# Calculated distance to the site's neighbours and change in volume per atom of germanium-doped crystals that contain selenium

The table below gives the calculated distance to the site's neighbours and change in volume per atom of 8 germanium-doped crystals that contain selenium, obtained with r2SCAN+D3(BJ) in the unnamed code.

| crystal | crystal structure | defect | mean distance to neighbours (Å) | change in volume (%) |
|---|---|---|---|---|
| PtSe2 | CdI2 type | Ge-doped, cell of 27 atoms | 2.549 | 2.40 |
| AlGa7Se5S3 | P3m1 | Ge-doped, cell of 48 atoms | 2.469 | 0.40 |
| GaIn3Se3S | P3m1 | Ge-doped, cell of 32 atoms | 2.610 | 0.72 |
| ZnCu2SiSe4 | Pmn2_1 | Ge-doped, cell of 32 atoms | 2.385 | 0.76 |
| Bi4Se3 | R-3m | Ge-doped, cell of 28 atoms | 2.932 | -1.51 |
| WSe2 | P6_3/mmc | Ge-doped, cell of 54 atoms | 2.562 | 1.00 |
| InBi3Se6 | Cm | Ge-doped, cell of 30 atoms | 2.853 | -1.48 |
| GaIn3Te2Se2 | P3m1 | Ge-doped, cell of 32 atoms | 2.731 | -0.63 |

The largest distance to the site's neighbours belongs to Ge-doped Bi4Se3 (2.932 Å), the smallest distance to the site's neighbours to Ge-doped ZnCu2SiSe4 (2.385 Å). The distance to the site's neighbours generally runs against the change in volume per atom: where one is larger, the other is usually smaller. One exception is Ge-doped PtSe2, whose change in volume per atom of 2.40 % is larger than the 0.76 % of Ge-doped ZnCu2SiSe4, whilst its distance to the site's neighbours, 2.549 Å, is larger than 2.385 Å. Likewise, Ge-doped WSe2 has a larger change in volume per atom than Ge-doped AlGa7Se5S3 (1.00 % and 0.40 % respectively), although the distance to the site's neighbours of Ge-doped WSe2, 2.562 Å, is larger than that of Ge-doped AlGa7Se5S3, 2.469 Å.